Here we compare 15 crystals of three elements in terms of their volume per atom and density. The values were computed with r2SCAN+rVV10, using VASP.

| crystal | volume per atom (Å³) | density (g/cm³) |
|---|---|---|
| ZrHfNi6 (P-6m2) | 12.58 | 10.3 |
| HfGeSe (P4/nmm) | 18.65 | 9.8 |
| SnPb3O6 (R3) | 16.59 | 8.4 |
| LaAgO3 (P6_3cm) | 15.22 | 6.4 |
| HfTiSe4 (P-3m1) | 23.71 | 6.3 |
| GeSnTe2 (Cm) | 29.64 | 6.3 |
| WMoS4 (P-6m2) | 18.11 | 6.2 |
| TiNb2Si2 (P4/mbm) | 15.55 | 6.2 |
| IrTe6Cl3 (R-3c) | 29.20 | 6.1 |
| Ge2P2Te5 (P-3m1) | 26.22 | 5.9 |
| InBN2 (Aem2) | 11.22 | 5.7 |
| Ga4Sb3P (P-43m) | 26.17 | 5.4 |
| GaInSe2 (P-3m1) | 27.02 | 5.3 |
| Si2SnO6 (C2) | 13.57 | 3.7 |
| GaAlP2 (P3m1) | 20.25 | 3.3 |

Of the crystals in the table, ZrHfNi6 has the highest density, at 10.3 g/cm³, and GaAlP2 the lowest, at 3.3 g/cm³. The volume per atom does not follow the density in any recognisable way across this set. Recall that density is simply mass per volume. For a crystal this means the mean atomic mass, in u, divided by the volume per atom, in Å³, and the factor 1.6605 turns this into g/cm³.